### Poisson's ratio, longitudinal speed of sound and lattice parameter a of crystals with the fcc structure, calculated values

For 6 crystals with the fcc structure, the Poisson's ratio, longitudinal speed of sound and lattice parameter a given below were calculated at the GFN1-xTB level using tblite.

```
crystal  Poisson's ratio  longitudinal speed of sound (km/s)  a (Å)
Ru                 0.214                                5.89   3.83
Ir                 0.280                                4.14   3.94
Rh                 0.304                                5.09   3.85
Ti                 0.324                                7.33   4.19
Ag                 0.402                                3.91   4.23
Pd                 0.472                                3.79   3.98
```

As a rule, though not without exception, the crystals with a larger lattice parameter a also show a higher Poisson's ratio. Ir and Rh run against this tendency. The lattice parameter a of Ir is larger (3.94 Å against 3.85 Å), yet its Poisson's ratio is lower (0.280 against 0.304). The lattice parameter a ranges from 3.83 Å for Ru to 4.23 Å for Ag.